Listed: band gap, formation energy and effective electron mass of 19 crystals that contain caesium, computed with PBE in CP2K. The mean atomic mass is not a calculated result. It follows from the formula.

| crystal | structure | band gap (eV) | mean atomic mass (u) | formation energy (eV/atom) | electron mass (mₑ) |
|---|---|---|---|---|---|
| CsRbTiCl6 | F-43m | 2.224 | 53.22 | -1.882 | 3.221 |
| CsK2ScV2O8 | P-3m1 | 3.036 | 34.71 | -2.579 | 1.290 |
| Cs3ScV2O8 | P-3m1 | 3.018 | 48.11 | -2.530 | 1.236 |
| Cs4PbCl6 | R-3c | 4.241 | 86.50 | -1.821 | 1.119 |
| CsScHf2O6 | P4/mmm | 1.688 | 63.08 | -2.926 | 0.934 |
| Cs2PtBr3Cl3 | R3m | 1.686 | 89.66 | -1.277 | 0.887 |
| CsReSe4 | I4_1/amd | 0.620 | 105.83 | -0.417 | 0.768 |
| CsPbICl2 | Pmmm | 2.638 | 107.58 | -1.424 | 0.664 |
| Cs4SnPb3I12 | Pm | 2.218 | 139.74 | -1.165 | 0.582 |
| Cs2SnPbI6 | Pmn2_1 | 2.197 | 135.31 | -1.143 | 0.578 |
| Cs4Sn3PbI12 | Pm | 2.092 | 130.89 | -1.120 | 0.570 |
| CsPbIBr2 | Pmmm | 2.401 | 125.36 | -1.309 | 0.545 |
| CsK5S6 | Amm2 | 1.412 | 43.40 | -0.967 | 0.540 |
| Cs2AgSbCl6 | Fm-3m | 1.333 | 70.81 | -1.349 | 0.356 |
| Cs5NaSe3 | P-62m | 1.134 | 102.72 | -0.941 | 0.302 |
| CsKBa4As2Br4 | Imm2 | 1.099 | 99.23 | -1.626 | 0.286 |
| CsYSn2O6 | I-42m | 0.453 | 55.52 | -1.734 | 0.220 |
| Cs2Pb2IBr5 | I4/mmm | 1.542 | 120.66 | -1.391 | 0.191 |
| Cs12BiSb3 | Pm-3m | 0.477 | 135.57 | -0.305 | 0.133 |

A larger band gap mostly goes with a larger effective electron mass here. The trend is not followed by CsPbIBr2 and Cs2PtBr3Cl3. The band gap of CsPbIBr2 is larger (2.401 eV, against 1.686 eV for Cs2PtBr3Cl3), while the effective electron mass of CsPbIBr2, at 0.545 mₑ, is smaller than the 0.887 mₑ of Cs2PtBr3Cl3.

One more exception concerns Cs2Pb2IBr5 and CsReSe4. The band gap is larger for Cs2Pb2IBr5 (1.542 eV) than for CsReSe4 (0.620 eV), while the effective electron mass of Cs2Pb2IBr5 (0.191 mₑ) is smaller than that of CsReSe4 (0.768 mₑ). The mean effective electron mass is 1.249 mₑ for the 5 crystals that contain chlorine and 0.584 mₑ for all others. At 3.221 mₑ, the effective electron mass of CsRbTiCl6 is the largest in the table. The smallest is that of Cs12BiSb3, at 0.133 mₑ. The band gap of CsRbTiCl6 (2.224 eV) is close to that of Cs4SnPb3I12 (2.218 eV). Their effective electron mass, however, is 3.221 mₑ and 0.582 mₑ respectively.

Whether each of these crystals can be made is not shown by such calculations, and some are known only on paper.